### Indium-doped crystals and their computed distance to the site's neighbours and change in volume per atom

The table below lists distance to the site's neighbours and change in volume per atom for 13 indium-doped crystals, all calculated with PBE in VASP 6.6.1.

```
crystal   crystal structure                                                              defect  mean distance to neighbours (Å)  change in volume (%)
YNbSi2O8                I-4                                          In-doped, cell of 24 atoms                           2.1051                  8.44
SiC                wurtzite                                          In-doped, cell of 36 atoms                           2.1516                  2.82
Mg3ZnO4                P3m1                                          In-doped, cell of 32 atoms                           2.1374                  2.78
CaF2                   Pnma                                          In-doped, cell of 24 atoms                           2.4200                  1.88
MgZnO2                 P3m1  In-doped, −1% biaxial strain in the (0001) plane, cell of 36 atoms                           2.1148                  1.72
GaAlP2               Pmc2_1                                          In-doped, cell of 32 atoms                           2.5356                  1.48
TiZn              CsCl type                                          In-doped, cell of 32 atoms                           2.7969                  1.21
Mg2Ge          antifluorite                                          In-doped, cell of 24 atoms                           2.8321                  1.19
ZnHgTeS                 R3m                                          In-doped, cell of 28 atoms                           2.6397                  1.09
Cd2SeS                 P3m1                                          In-doped, cell of 36 atoms                           2.6487                  1.01
MgAg3                  Cmmm                                          In-doped, cell of 32 atoms                           2.9851                  0.57
AuPtSn2               P-3m1                                          In-doped, cell of 36 atoms                           2.8561                 -0.17
Si5Sn                  P2/m                                          In-doped, cell of 24 atoms                           2.6164                 -0.28
```

If you compare crystals two at a time, the one with the larger distance to the site's neighbours mostly has the smaller change in volume per atom. The tendency does not hold for In-doped Mg2Ge compared with In-doped Si5Sn. Although the distance to the site's neighbours of In-doped Mg2Ge is larger, at 2.8321 Å against 2.6164 Å, its change in volume per atom of 1.19 % is larger than the -0.28 % of In-doped Si5Sn. With distances to the site's neighbours of 2.1051 Å and 2.1148 Å, In-doped YNbSi2O8 and In-doped MgZnO2 are almost alike in this respect, yet their changes in volume per atom differ clearly (8.44 % and 1.72 %).